**Computed maximum shift of a host atom and maximum gap near the Fermi level of point defects in crystals that contain zinc**

The following table covers 9 point defects in crystals that contain zinc and gives their maximum shift of a host atom and maximum gap near the Fermi level as calculated with LDA in GPAW.

| crystal | crystal structure | defect | max. shift of a host atom (Å) | max. gap near the Fermi level (eV) |
|---|---|---|---|---|
| ZnCdSe2 | P-4m2 | H interstitial, cell of 33 atoms | 0.62 | 0.685 |
| ZnSiN2 | P3m1 | Si interstitial, cell of 37 atoms | 1.74 | 0.822 |
| Na2Zn3Te4 | P-43m | Na vacancy (site 2 of 2), cell of 35 atoms | 0.37 | 0.891 |
| Zn3CdSe3S | R3m | Li interstitial, cell of 33 atoms | 0.20 | 1.133 |
| ZnSiP2 | I-42d | Zn vacancy, cell of 31 atoms | 0.16 | 1.142 |
| ZnGa2Se2S2 | Cmm2 | Se vacancy, cell of 27 atoms | 0.54 | 1.176 |
| Zn2Cd2SeS3 | Pmm2 | Cd vacancy (next to 2 S and 2 Se), cell of 31 atoms | 0.38 | 1.202 |
| ZnS | P6_3mc | Zn vacancy (site 3 of 3), cell of 35 atoms | 0.12 | 1.925 |
| Mg2ZnO3 | P-3m1 | O vacancy (next to 3 Mg and 3 Zn), +1.2% biaxial strain in the (0001) plane, cell of 23 atoms | 0.14 | 1.932 |

The Si interstitial in ZnSiN2 has the largest maximum shift of a host atom in the table, at 1.74 Å, and the Zn vacancy in ZnS the smallest, at 0.12 Å. Crystals with a larger maximum shift of a host atom mostly have a smaller maximum gap near the Fermi level. The Se vacancy in ZnGa2Se2S2 and the Na vacancy in Na2Zn3Te4 go the other way. The Se vacancy in ZnGa2Se2S2 has the larger maximum shift of a host atom, 0.54 Å against 0.37 Å, and still its maximum gap near the Fermi level is larger, 1.176 eV against 0.891 eV. The Cd vacancy in Zn2Cd2SeS3 also breaks the pattern. It has the larger maximum shift of a host atom (0.38 Å against 0.20 Å for the Li interstitial in Zn3CdSe3S), yet its maximum gap near the Fermi level is larger (1.202 eV against 1.133 eV).